### Calculated Poisson's ratio, volume per atom and minimum optical phonon frequency of crystals of space group Pmm2

For 10 crystals of space group Pmm2 I ran EAM calculations in LAMMPS 22 Jul 2025. The table shows the resulting Poisson's ratio, volume per atom and minimum optical phonon frequency. The mean atomic mass isn't a calculated result. It follows directly from the formula.

| crystal | Poisson's ratio | volume per atom (Å³) | min. optical phonon at Γ (cm⁻¹) | mean atomic mass (u) |
|---|---|---|---|---|
| CoNi2Pd | 0.3452 | 12.15 | 105.3 | 70.68 |
| FeCo2Ni | 0.3460 | 11.15 | 116.5 | 58.10 |
| Fe3Co4Ni4Pt | 0.3476 | 11.34 | 85.3 | 69.43 |
| Co6NiPd | 0.3500 | 11.65 | 79.4 | 64.84 |
| Fe3CoNi5Pt3 | 0.3662 | 11.66 | 74.2 | 92.10 |
| FeCo2Pd | 0.3699 | 12.23 | 102.1 | 70.03 |
| Fe3CoNi4Pt4 | 0.3778 | 12.03 | 66.8 | 103.46 |
| Cu4AuPd3 | 0.3837 | 13.73 | 70.2 | 96.30 |
| FeCo2Pt | 0.3977 | 11.60 | 97.1 | 92.20 |
| CuPtMo2 | 0.4257 | 15.13 | 55.2 | 112.63 |

In general, the Poisson's ratio and the mean atomic mass go up together here. Where the Poisson's ratio is higher, the mean atomic mass tends to be higher too. It doesn't hold for every pair. For Co6NiPd I get a Poisson's ratio of 0.3500 and a mean atomic mass of 64.84 u, for CoNi2Pd a Poisson's ratio of 0.3452 and a mean atomic mass of 70.68 u, so Co6NiPd has the higher Poisson's ratio but its mean atomic mass is lower. Replacing one element by the next one down its group (FeCo2Ni 0.3460, FeCo2Pd 0.3699, FeCo2Pt 0.3977) raises the Poisson's ratio every time.